# Calculated elastic constant C33, maximum zone-centre phonon frequency without LO shift, volume per atom and bulk modulus of crystals that contain rubidium

Using UPET at the PET-OMat-S level, we obtained the elastic constant C33, maximum zone-centre phonon frequency without LO shift, volume per atom and bulk modulus of 13 crystals that contain rubidium, as listed below.

```
crystal              C33 (GPa)  max. phonon at Γ, no LO shift (cm⁻¹)  volume per atom (Å³)  bulk modulus (GPa)
Rb4PdPtC4 (P-3m1)          251                               1800.87                27.236               34.25
RbYV2O6 (P4/mmm)           373                                780.32                11.853              166.19
RbYMo2O6 (P4/mmm)          360                                729.51                13.229              155.24
RbScCuN2 (P-4m2)            75                                553.11                19.058               52.51
RbLi4La (P6/mmm)            14                                285.96                35.868                8.86
Rb2GaTlCl6 (P4/mmm)         38                                267.83                31.531               20.69
RbBa2PCl2 (P-6m2)           44                                252.62                36.833               22.85
CsRbCa2Cl6 (P4/mmm)         52                                249.78                32.322               23.93
RbNaNbSe2 (P3m1)            39                                242.35                28.586               22.31
Rb5Cd2As3 (I4/mmm)          35                                136.58                34.811               18.37
Rb2InAuI6 (P4/mmm)          28                                133.22                42.482               19.32
RbBiTe2 (R-3m)              39                                123.36                39.952               24.19
CsRbICl (P4mm)              10                                 90.09                50.675                8.31
```

The bulk modulus ranges from 8.31 GPa for CsRbICl to 166.19 GPa for RbYV2O6. There is a clear tendency for the bulk modulus to be higher in crystals whose elastic constant C33 is higher. For RbBa2PCl2 and RbBiTe2, the trend does not hold: the elastic constant C33 is 44 GPa for RbBa2PCl2 and 39 GPa for RbBiTe2, whereas the bulk modulus is 22.85 GPa and 24.19 GPa, respectively, so the bulk modulus of RbBa2PCl2 is lower.